This page collects calculated volume per atom and density for 9 crystals that contain copper. The calculations used PET-OMat-S in UPET. The mean atomic mass follows directly from each formula.

```json
[
  {"crystal": "InNi6CuAu4 (Pmm2)", "volume per atom (Å³)": 15.9, "mean atomic mass (u)": 110, "density (g/cm³)": 11.5},
  {"crystal": "Cu3SbTe3S (Cm)", "volume per atom (Å³)": 26.1, "mean atomic mass (u)": 91, "density (g/cm³)": 5.8},
  {"crystal": "Cu5Ag3 (P2/m)", "volume per atom (Å³)": 14.2, "mean atomic mass (u)": 80, "density (g/cm³)": 9.4},
  {"crystal": "Al2Co2CuIr (P-4m2)", "volume per atom (Å³)": 15.6, "mean atomic mass (u)": 71, "density (g/cm³)": 7.6},
  {"crystal": "CoCu3 (P4/mmm)", "volume per atom (Å³)": 11.6, "mean atomic mass (u)": 62, "density (g/cm³)": 8.9},
  {"crystal": "Al4Co2CuPt (P1)", "volume per atom (Å³)": 13.1, "mean atomic mass (u)": 61, "density (g/cm³)": 7.6},
  {"crystal": "GaCuSi (P4_2/mmc)", "volume per atom (Å³)": 16.2, "mean atomic mass (u)": 54, "density (g/cm³)": 5.5},
  {"crystal": "GaIn2Cu3O6 (C2/m)", "volume per atom (Å³)": 13.2, "mean atomic mass (u)": 49, "density (g/cm³)": 6.1},
  {"crystal": "CuS (NiAs type)", "volume per atom (Å³)": 14.7, "mean atomic mass (u)": 48, "density (g/cm³)": 5.4}
]
```

The highest density in the table belongs to InNi6CuAu4, at 11.5 g/cm³. The lowest belongs to CuS, at 5.4 g/cm³. In this table, mean atomic mass and density tend to rise together. An example against the trend: Cu3SbTe3S has a mean atomic mass of 91 u, CoCu3 one of 62 u. The density of Cu3SbTe3S is 5.8 g/cm³, which is lower than 8.9 g/cm³ for CoCu3. Density is the mean atomic mass divided by the volume per atom. For Cu3SbTe3S, the mean atomic mass is larger than for CoCu3. But the volume per atom is also larger: 26.1 Å³ against 11.6 Å³. That difference in volume is why Cu3SbTe3S ends up less dense.